Computed ionisation energy, minimum direct gap and electron affinity of sheets that contain indium

The table below lists the ionisation energy, minimum direct gap and electron affinity of 6 sheets that contain indium, all calculated with PBE+D3 in GPAW 26.7.0. The crystal structures used here had been relaxed beforehand with PBE+D3(BJ).

```
crystal                       form  ionisation energy (eV)  minimum direct gap (eV)  electron affinity (eV)
InSe       turned 180°, Se over In                    5.66                     1.16                    4.57
InCuP2Se6             single layer                    4.99                     0.61                    4.39
GaInS2                    2 layers                    5.89                     1.61                    4.36
GaIn2Se3                  2 layers                    5.36                     1.18                    4.22
In2Te5                    2 layers                    4.95                     1.05                    4.06
InTe                      2 layers                    4.75                     1.04                    3.78
```

- InSe shows the largest electron affinity in this set, 4.57 eV, and InTe the smallest, 3.78 eV.
- Sorting the table by electron affinity shows the ionisation energy mostly rising with it, so crystals with a larger electron affinity usually have a higher ionisation energy.
- InSe and GaInS2 break the pattern: InSe has the larger electron affinity of the two (4.57 eV versus 4.36 eV), and still its ionisation energy (5.66 eV) is lower than that of GaInS2 (5.89 eV).
- Splitting the table helps here: the 3 crystals that contain selenium reach a mean electron affinity of 4.39 eV, and the remaining ones 4.07 eV.